This table covers 8 films that contain titanium. For each it gives minimum direct gap and electron affinity, as calculated with PBE+U using SIESTA 5.4.2. The crystal structures used here were relaxed beforehand with PBEsol.

```
crystal         crystal structure                     film  minimum direct gap (eV)  electron affinity (eV)
ZrTiO4(100)                  C2/m                    5.1 Å                     2.71                     2.9
TiGeO4(010)                  Cmmm                    9.6 Å                     1.12                     6.2
Sr2ZrTiO6(100)               I4/m                   11.2 Å                     3.25                     2.7
Ti5Se2O8(001)                   –  12 Å, Se at the surface                     0.75                     5.3
TiO2(010)                    Pbca                   13.8 Å                     2.79                     4.9
Sr2HfTiO6(100)               I4/m                   11.2 Å                     3.28                     2.7
Ti5S2O8(001)                    –   12 Å, S at the surface                     1.24                     5.3
HfTiO4(110)                  C2/m                    3.6 Å                     4.25                     3.2
```

Of these crystals, HfTiO4(110) has the largest minimum direct gap, at 4.25 eV. Ti5Se2O8(001) has the smallest minimum direct gap, at 0.75 eV. A larger electron affinity goes with a smaller minimum direct gap in most cases here. One exception is HfTiO4(110) against Sr2ZrTiO6(100). HfTiO4(110) has the larger electron affinity (3.2 eV against 2.7 eV), but its minimum direct gap is larger: 4.25 eV against 3.25 eV.